Each row of the table corresponds to one of 17 crystals that contain germanium and gives its volume per atom and formation energy. The values were calculated with MACE-MPA-0 using MACE.

```
crystal             volume per atom (Å³)  formation energy (eV/atom)
GeSnSb2TeSe4 (Cm)                 30.326                      -0.224
GeSnO4 (F-43m)                    25.545                      -1.509
Ge13Sn3 (Cm)                      25.520                       0.027
SiGe7 (R3)                        21.196                       0.152
YTaSiGe (Pmc2_1)                  18.538                      -0.476
SiGeO4 (I-4)                      16.270                      -2.380
TiGeN2O (Cc)                      15.868                      -1.225
Ru2Ge3 (P-4c2)                    15.577                      -0.338
Li4Cu2GeSb (P-4m2)                14.589                      -0.379
NiPdGe (P4/nmm)                   13.969                      -0.455
ScTaGe2O6 (Fm-3m)                 13.260                      -2.125
Ni3Pd3Si2Ge (Pm)                  13.211                      -0.540
GeC (Cm)                          12.395                       0.671
Cr3Ge (P6_3/mmc)                  12.060                       0.117
Zr2HfGeO8 (Amm2)                  11.370                      -3.007
Si2GeN4 (Cc)                      10.382                      -0.690
GeO2 (Pbcn)                        9.557                      -1.749
```

There is no evident connection between the formation energy and the volume per atom of the crystals listed here. Splitting the table into the 3 crystals that contain tin and all others gives mean volumes per atom of 27.130 Å³ and 14.160 Å³, respectively. The volume per atom is largest for GeSnSb2TeSe4, with 30.326 Å³, and smallest for GeO2, with 9.557 Å³.